In this table, 11 crystals that contain fluorine appear with their shear modulus and minimum optical phonon frequency. None of the numbers were measured. All were calculated with PBEsol in the unnamed plane-wave code.

```json
[
  {"crystal": "Li4CuF5", "structure": "I4/mmm", "shear modulus (GPa)": 20.52, "min. optical phonon at Γ (cm⁻¹)": -92.0},
  {"crystal": "RbSeCF3", "structure": "P2_1/c", "shear modulus (GPa)": 3.79, "min. optical phonon at Γ (cm⁻¹)": 19.9},
  {"crystal": "RbKBi2F8", "structure": "P2/m", "shear modulus (GPa)": 22.38, "min. optical phonon at Γ (cm⁻¹)": 36.6},
  {"crystal": "Ba6NO3F2", "structure": "C2/m", "shear modulus (GPa)": 31.32, "min. optical phonon at Γ (cm⁻¹)": 67.1},
  {"crystal": "Ca2PbF6", "structure": "P-3m1", "shear modulus (GPa)": 31.41, "min. optical phonon at Γ (cm⁻¹)": 70.0},
  {"crystal": "CoF2", "structure": "rutile", "shear modulus (GPa)": 33.24, "min. optical phonon at Γ (cm⁻¹)": 76.3},
  {"crystal": "Sr2Li2SeSF2", "structure": "P4mm", "shear modulus (GPa)": 32.53, "min. optical phonon at Γ (cm⁻¹)": 88.7},
  {"crystal": "SrCa2F6", "structure": "P-3m1", "shear modulus (GPa)": 37.63, "min. optical phonon at Γ (cm⁻¹)": 95.9},
  {"crystal": "Ca3PbF8", "structure": "Pm-3m", "shear modulus (GPa)": 34.80, "min. optical phonon at Γ (cm⁻¹)": 102.3},
  {"crystal": "Nb2F", "structure": "Fmmm", "shear modulus (GPa)": 55.35, "min. optical phonon at Γ (cm⁻¹)": 123.0},
  {"crystal": "HfNF", "structure": "half-Heusler", "shear modulus (GPa)": 83.56, "min. optical phonon at Γ (cm⁻¹)": 249.6}
]
```

Crystals with a higher shear modulus mostly have a higher minimum optical phonon frequency as well, though the rule does not hold for every pair. For Li4CuF5 and RbSeCF3 the tendency is reversed: shear modulus 20.52 GPa against 3.79 GPa, minimum optical phonon frequency -92.0 cm⁻¹ against 19.9 cm⁻¹, so Li4CuF5 has the higher shear modulus but the lower minimum optical phonon frequency. At the top end of the minimum optical phonon frequency range stands HfNF with 249.6 cm⁻¹. The bottom end is Li4CuF5 with -92.0 cm⁻¹.

In the phonon table, negative frequencies stand for imaginary ones. An imaginary frequency means the structure is not stable in this form.